# Minimum direct gaps of crystals of three elements

For 7 crystals of three elements, minimum direct gaps were calculated with r2SCAN+D3(BJ)+SOC using the unnamed plane-wave code and are tabulated below. The formula alone gives the mean atomic mass. It is not a calculated result.

\begin{tabular}{lrrr}
\hline
crystal & structure & minimum direct gap (eV) & mean atomic mass (u) \\
\hline
ZrHfSe4 & P-4m2 & 0.65 & 97.6 \\
Bi2SO2 & Pnnm & 1.35 & 96.4 \\
ScSiTe3 & P-31m & 1.05 & 91.2 \\
ZrHfS4 & P-4m2 & 1.25 & 66.3 \\
ScSiSe3 & P-31m & 1.40 & 62.0 \\
ZrHfO4 & P-4m2 & 4.94 & 55.6 \\
ScSiS3 & P-31m & 1.35 & 33.8 \\
\hline
\end{tabular}

On the whole, the mean atomic mass is lower where the minimum direct gap is larger. The trend does not hold for Bi2SO2 and ZrHfS4. Bi2SO2 has the larger minimum direct gap, 1.35 eV against 1.25 eV, but its mean atomic mass is higher, 96.4 u against 66.3 u.